### Survey of crystals that contain palladium: mean nearest-neighbour distance and shear modulus

Below are 10 crystals that contain palladium with their mean nearest-neighbour distance and shear modulus. Every value comes from a SevenNet-0 calculation in SevenNet.

```
crystal,structure,mean nearest-neighbour distance (Å),shear modulus (GPa)
Fe2CoPdB2,Cm,2.0869,66
Co2NiPd,Pmmm,2.4608,65
Fe3Co4Pd4Pt,Pmm2,2.6099,49
PdPt,P4/mmm,2.7745,46
Co2Pd2Si3Ge,Pm,2.3325,46
NiPdSiGe,Pmc2_1,2.3840,32
AlCuPd2,Pmma,2.5948,28
Pd2Pt2Si3Ge,Pm,2.4650,23
CuPdSn2,Pnnm,2.6951,21
Pd4SeS7,R3,2.2644,7
```

The shear modulus does not follow the mean nearest-neighbour distance in any clear way within this set. Fe2CoPdB2 has the highest shear modulus in the table, 66 GPa, and Pd4SeS7 has the lowest, at 7 GPa. A mean shear modulus of 56 GPa holds for the 4 crystals that contain cobalt, against 26 GPa for the rest.